Minimum optical phonon frequency, density, formation energy and maximum zone-centre phonon frequency without LO shift for a set of crystals of space group P2_1/m that contain phosphorus

Calculations with PET-OMat-S in UPET were carried out for 9 crystals of space group P2_1/m that contain phosphorus, and the resulting minimum optical phonon frequency, density, formation energy and maximum zone-centre phonon frequency without LO shift are collected in the table.

| crystal | min. optical phonon at Γ (cm⁻¹) | density (g/cm³) | formation energy (eV/atom) | max. phonon at Γ, no LO shift (cm⁻¹) |
|---|---|---|---|---|
| ZrHfNiP | 102.8 | 9.1 | −0.9898 | 348.1 |
| MnRuP2 | 119.7 | 7.3 | −0.6082 | 426.2 |
| Mn2CoNiP2 | 139.0 | 7.1 | −0.6195 | 431.5 |
| Ag3PbP7 | 35.3 | 5.1 | −0.0291 | 446.8 |
| Ag3SiP7 | 54.4 | 4.5 | −0.0398 | 459.1 |
| SiGe2P4 | −119.3 | 3.0 | 0.1846 | 471.3 |
| Si2GeP4 | −115.7 | 2.7 | 0.1288 | 507.6 |
| Ge3P2N2 | −85.8 | 4.2 | 0.1912 | 808.2 |
| Si3P2N2 | 99.4 | 2.8 | −0.3841 | 972.2 |

The lowest density is obtained for Si2GeP4 (2.7 g/cm³) and the highest density for ZrHfNiP (9.1 g/cm³). Density and maximum zone-centre phonon frequency without LO shift run roughly against each other: the crystals with a higher density mostly have a lower maximum zone-centre phonon frequency without LO shift. Exceptions exist, such as Ge3P2N2 compared with SiGe2P4. The density of Ge3P2N2 (4.2 g/cm³) is higher than that of SiGe2P4 (3.0 g/cm³), but its maximum zone-centre phonon frequency without LO shift (808.2 cm⁻¹) is higher than 471.3 cm⁻¹. Of the crystals listed, 4 contain silicon. Their mean density is 3.2 g/cm³, against 6.6 g/cm³ for the remainder.

For the phonon frequencies in the table, the convention is followed that imaginary values are given as negative. An imaginary frequency shows that this form of the structure is not stable.